# Crystals that contain nitrogen: density and volume per atom

This table covers 15 crystals that contain nitrogen and gives density and volume per atom for each. The values come from MACE-MPA-0 calculations run in MACE 0.3.16.

| crystal | structure | density (g/cm³) | volume per atom (Å³) |
|---|---|---|---|
| TaVCN | R3m | 10.6 | 10.055 |
| NbMo3N4 | P-3m1 | 8.9 | 10.220 |
| Nb2VCN2 | Amm2 | 7.3 | 10.442 |
| HfMo3N4 | I4/mmm | 10.0 | 10.848 |
| HfTiCN | P4/mmm | 9.5 | 11.018 |
| HfTa2Nb2N5 | I4mm | 11.9 | 11.156 |
| Zr2HfMoN4 | Cm | 9.0 | 11.874 |
| HfSi2N4 | P2_1/m | 5.6 | 12.304 |
| GaInC3N6 | R3c | 3.5 | 13.095 |
| Ga3SbN4 | Cm | 6.0 | 13.441 |
| GeSnN2 | R-3m | 6.7 | 13.493 |
| Ga3Fe3N4Cl4 | Imm2 | 4.5 | 15.159 |
| Ga2In2AsN3 | P3m1 | 6.1 | 16.552 |
| GaSbN2 | R3m | 5.3 | 17.348 |
| KH2N | I-4 | 1.2 | 19.406 |

Sort the rows by volume per atom, and the density mostly falls. HfTa2Nb2N5 and NbMo3N4 go against this. HfTa2Nb2N5 has the larger volume per atom (11.156 Å³ against 10.220 Å³) but the higher density (11.9 g/cm³ against 8.9 g/cm³). Why is HfTa2Nb2N5 the denser one? Its atoms are heavier on average, 79.6 u against 54.6 u for NbMo3N4. That outweighs the larger volume per atom of HfTa2Nb2N5, since density is mass over volume. Split the table. The 3 crystals that contain niobium average 10.606 Å³ in volume per atom, the remaining ones 13.716 Å³. KH2N has the largest volume per atom in the table, 19.406 Å³. TaVCN has the smallest volume per atom, 10.055 Å³.